The table lists the maximum shift of a host atom and outward shift of the neighbours of 14 silicon vacancies, calculated with Tersoff in LAMMPS 22 Jul 2025.

```
crystal  crystal structure                                                                                defect  max. shift of a host atom (Å)  mean outward shift of neighbours (Å)
Si9Ge                   Cm                                            Si vacancy (site 6 of 9), cell of 29 atoms                           2.50                                 -0.62
SiGe                  Pmm2                                            Si vacancy (site 3 of 4), cell of 23 atoms                           1.41                                 -0.47
Si5Ge                 P3m1                                           Si vacancy (site 4 of 10), cell of 47 atoms                           0.76                                  0.64
Si15Ge                  Cm                                          Si vacancy (site 14 of 15), cell of 47 atoms                           0.42                                  0.13
Si2C                  Imm2                                            Si vacancy (next to 2 C), cell of 29 atoms                           0.38                                  0.30
Si2Ge                 P3m1                                            Si vacancy (site 3 of 8), cell of 35 atoms                           0.26                                  0.17
Si11Ge                  Cm                                           Si vacancy (site 3 of 11), cell of 35 atoms                           0.24                                  0.21
Si3Ge                   Pm                                            Si vacancy (site 3 of 9), cell of 23 atoms                           0.22                                  0.15
SiGe5                P-3m1                                                          Si vacancy, cell of 35 atoms                           0.19                                  0.17
Si5Ge7                P3m1                                            Si vacancy (site 4 of 5), cell of 47 atoms                           0.16                                  0.13
Si3Ge5               P-42m     Si vacancy (site 1 of 2), −1% biaxial strain in the (001) plane, cell of 31 atoms                           0.15                                  0.15
SiGe3                 C2/m                                           Si vacancy (next to 4 Ge), cell of 31 atoms                           0.12                                  0.11
SiC                 P6_3mc  Si vacancy (site 2 of 2), +4.5% biaxial strain in the (0001) plane, cell of 31 atoms                           0.10                                  0.09
Si5C3                P-43m                                           Si vacancy (next to 4 Si), cell of 31 atoms                           0.09                                 -0.09
```

The outward shift of the neighbours ranges from -0.62 Å for the Si vacancy in Si9Ge to 0.64 Å for the Si vacancy in Si5Ge. A clear trend of the outward shift of the neighbours with the maximum shift of a host atom is not found for these crystals.